Density and volume per atom for a set of crystals of two elements

Values of density and volume per atom for 11 crystals of two elements are given below. They were calculated with VASP at the LDA level. Mean atomic masses are given from the formula and are not calculation results.

| crystal | structure | mean atomic mass (u) | density (g/cm³) | volume per atom (Å³) |
|---|---|---|---|---|
| AgCl | rock salt | 72 | 6.20 | 19.2 |
| RuBi | rock salt | 155 | 12.85 | 20.0 |
| Bi2Te3 | R-3m | 160 | 8.12 | 32.7 |
| BiSb | rock salt | 165 | 8.97 | 30.6 |
| Rb3Na | Fm-3m | 70 | 1.81 | 64.1 |
| MgZn2 | cubic Laves | 52 | 5.66 | 15.2 |
| LiF | CsCl type | 13 | 2.90 | 7.4 |
| Zn3Ir | P4_2/mnm | 97 | 9.54 | 16.9 |
| Li2O | antifluorite | 10 | 2.20 | 7.5 |
| ZrO3 | ReO3 type | 35 | 3.37 | 17.1 |
| Pd3Re | Cu3Au type | 126 | 14.88 | 14.1 |

The highest density is found for Pd3Re, with 14.88 g/cm³. The lowest is found for Rb3Na, with 1.81 g/cm³. In most cases, the crystal with the higher density also has the higher mean atomic mass. The tendency does not hold for Pd3Re and BiSb. Here Pd3Re has the higher density, 14.88 g/cm³ against 8.97 g/cm³, but a lower mean atomic mass, 126 u against 165 u. BiSb has the heavier atoms, yet it is less dense than Pd3Re. Its atoms take up more room: 30.6 Å³ per atom against 14.1 Å³. Density is the mean atomic mass divided by the volume per atom, so the larger volume outweighs the heavier atoms. Splitting the table, the 3 crystals that contain bismuth average 9.98 g/cm³ in density. The others average 5.82 g/cm³.